## Volume per atom and density calculated for crystals that contain phosphorus

I calculated the volume per atom and density of 9 crystals that contain phosphorus with GFN1-xTB, using tblite 0.8.0, and collected the results in the following table.

```
crystal        structure  volume per atom (Å³)  density (g/cm³)
B4P3N               Imm2                  14.1             2.22
Al3GaInBP6            Cm                  20.6             3.10
Al2GaP3               Cm                  21.8             2.76
AlGa2P3             C222                  22.1             3.25
AlGaAsP               Cm                  22.2             3.79
Al3Ga2InAs2P4         Cm                  22.5             3.74
AlGa2InP4           Aem2                  22.8             3.68
GaInP2            Pmn2_1                  24.1             4.25
In4As3P            P-4m2                  27.7             5.36
```

I found that a higher density usually went together with a larger volume per atom. The trend was broken by AlGaAsP and AlGa2InP4: although the density of AlGaAsP (3.79 g/cm³) was higher than that of AlGa2InP4 (3.68 g/cm³), its volume per atom (22.2 Å³) was smaller than that of AlGa2InP4 (22.8 Å³).

Each density followed from the mean atomic mass divided by the volume per atom. Since the masses were in u and the volumes in Å³, the values were multiplied by 1.6605 to get g/cm³. At the top end, the volume per atom of In4As3P was 27.7 Å³. At the bottom end was B4P3N, with a volume per atom of 14.1 Å³. The mean volume per atom was 23.5 Å³ for the 5 crystals that contain indium and 20.1 Å³ for the remaining ones.

These calculations did not show whether all of these crystals can actually be made, and some of them exist only on paper.